**Band gaps of crystals of space group P-3m1 that contain sulfur**

With r2SCAN in the unnamed code, the band gaps were calculated for 10 crystals of space group P-3m1 that contain sulfur. The table collects the results. No calculation is needed for the mean atomic mass, which follows from the formula alone.

| crystal | band gap (eV) | mean atomic mass (u) |
|---|---|---|
| RbScS2O8 | 4.75 | 27 |
| Zn2S3 | 0.00 | 45 |
| Ga2S3 | 0.71 | 47 |
| Sn2S3 | 0.00 | 67 |
| MoSeS | 1.07 | 69 |
| Te2S3 | 0.00 | 70 |
| Rb2BaS2 | 2.68 | 74 |
| WS2 | 1.44 | 83 |
| WSeS | 1.21 | 98 |
| Pb5Bi2Te2S6 | 0.98 | 127 |

Between band gap and mean atomic mass there is no evident trend across the listed crystals.